# Calculated volume per atom, maximum zone-centre phonon frequency without LO shift and minimum optical phonon frequency of crystals with the fluorite structure

For 10 crystals with the fluorite structure, the volume per atom, maximum zone-centre phonon frequency without LO shift and minimum optical phonon frequency were calculated with PBEsol using VASP, and the results are given in the following table. The column of mean atomic mass followed from the formula alone and was not part of the calculated results.

```
crystal  mean atomic mass (u)  volume per atom (Å³)  max. phonon at Γ, no LO shift (cm⁻¹)  min. optical phonon at Γ (cm⁻¹)
VH2                        18                  6.02                                1383.2                          1209.96
NbH2                       32                  7.67                                1298.6                          1117.54
ErH2                       56                 11.36                                1108.2                           912.76
CoSi2                      38                 12.50                                 344.6                           341.08
CaH2                       14                 12.89                                 938.1                           694.81
CoCu2                      62                 13.27                                 256.8                           175.44
CoAg2                      92                 17.10                                 212.9                           136.79
PtGe2                     113                 17.98                                 170.6                           164.63
LuBr2                     112                 26.03                                 161.1                           111.16
CaBr2                      67                 29.16                                 127.7                           120.47
```

The largest volume per atom in the table was that of CaBr2 (29.16 Å³), and the smallest was that of VH2 (6.02 Å³). The volume per atom and the maximum zone-centre phonon frequency without LO shift generally moved in opposite directions: a larger volume per atom mostly went with a lower maximum zone-centre phonon frequency without LO shift. Compared with CoSi2, CaH2 had a larger volume per atom, 12.89 Å³ against 12.50 Å³, and yet a higher maximum zone-centre phonon frequency without LO shift, 938.1 cm⁻¹ against 344.6 cm⁻¹, contrary to the tendency. Averaged over the 4 crystals that contain hydrogen, the volume per atom was 9.48 Å³, and over the remaining ones 19.34 Å³.